## Point defects in crystals that contain boron and their distance to the site's neighbours and change in volume per atom

We calculated the distance to the site's neighbours and change in volume per atom of 17 point defects in crystals that contain boron with LDA. The runs were done in VASP. The table shows the results.

```
crystal      crystal structure                      defect  mean distance to neighbours (Å)  change in volume (%)
AlBAs2                     R3m   C-doped, cell of 28 atoms                           1.5703                  −5.0
ThTiB4                    Cmmm                     12.5% C                           1.8005                  −2.7
MgTiB4                  P6/mmm                     6.25% C                           1.6778                  −1.2
WB3                       R-3m                     12.5% V                           2.2773                  −1.0
GaInB2Sb2P2               P3m1                    16.7% Si                           2.2324                  −1.0
AlB3As2P2                  R3m  Ge-doped, cell of 32 atoms                           2.0558                  −0.8
WMoB4                      R3m                     6.25% C                           1.6797                  −0.7
Ru2B3                 P6_3/mmc                     5.56% C                           1.7898                  −0.2
GaBP2                      R3m  Al-doped, cell of 28 atoms                           2.2659                   0.2
In5BN6                    P31m  Sn-doped, cell of 36 atoms                           2.1565                   0.5
B2PN                       R3m  Ge-doped, cell of 28 atoms                           1.9465                   0.6
InB2N3                P6_3/mcm  Si-doped, cell of 36 atoms                           1.6522                   0.8
LaNiBN                  P4/nmm  Zn-doped, cell of 32 atoms                           2.1695                   1.1
NbBO4                 I4_1/amd  Sn-doped, cell of 36 atoms                           2.1094                   1.2
CsZnBP2O8                  P-1  As-doped, cell of 26 atoms                           1.7010                   1.9
AlB5N6                      Cm   P-doped, cell of 48 atoms                           1.8327                   3.4
MgB2                    P6/mmm  Al-doped, cell of 24 atoms                           2.0349                   7.1
```

The change in volume per atom varies without a clear pattern as the distance to the site's neighbours changes. The distance to the site's neighbours is largest for WB3 with 12.5% V (2.2773 Å) and smallest for C-doped AlBAs2 (1.5703 Å).